The table below lists the density of states near the Fermi level, work function and surface energy of 9 films with (110) faces, all calculated with PBEsol in CP2K.

| crystal | crystal structure | film | DOS within 0.2 eV of the Fermi level (states/eV per atom) | work function (eV) | surface energy (J/m²) |
|---|---|---|---|---|---|
| LiInCuAu(110) | F-43m | 8.8 Å | 0.38 | 3.930 | 0.931 |
| Fe3Sn(110) | Fm-3m | 8.4 Å | 0.91 | 4.363 | 1.445 |
| TiCrN2(110) | P4/mmm | 8.3 Å | 0.38 | 3.367 | 1.456 |
| MnZn(110) | CsCl type | 8.3 Å | 0.87 | 4.597 | 1.797 |
| FeRh(110) | CsCl type | 8.4 Å | 0.76 | 4.952 | 2.288 |
| Pt(110) | fcc | 9.7 Å | 1.79 | 5.400 | 2.390 |
| TaAlRu2(110) | Heusler | 8.7 Å | 0.54 | 4.839 | 2.994 |
| TiN(110) | rock salt | 7.4 Å | 0.49 | 3.135 | 3.078 |
| NbC(110) | rock salt | 9.4 Å | 0.41 | 4.001 | 3.326 |

As a rough guide, the crystals whose work function is larger are mostly also the ones whose density of states near the Fermi level is higher. Compare LiInCuAu(110) with TiN(110): the work function is 3.930 eV for LiInCuAu(110) and 3.135 eV for TiN(110), so LiInCuAu(110) has the larger work function. Even so, its density of states near the Fermi level of 0.38 states/eV per atom is lower than the 0.49 states/eV per atom of TiN(110). The same kind of exception shows up for FeRh(110) and Fe3Sn(110). Going by work function, FeRh(110) is ahead with 4.952 eV to 4.363 eV, and still its density of states near the Fermi level of 0.76 states/eV per atom is lower than the 0.91 states/eV per atom we get for Fe3Sn(110).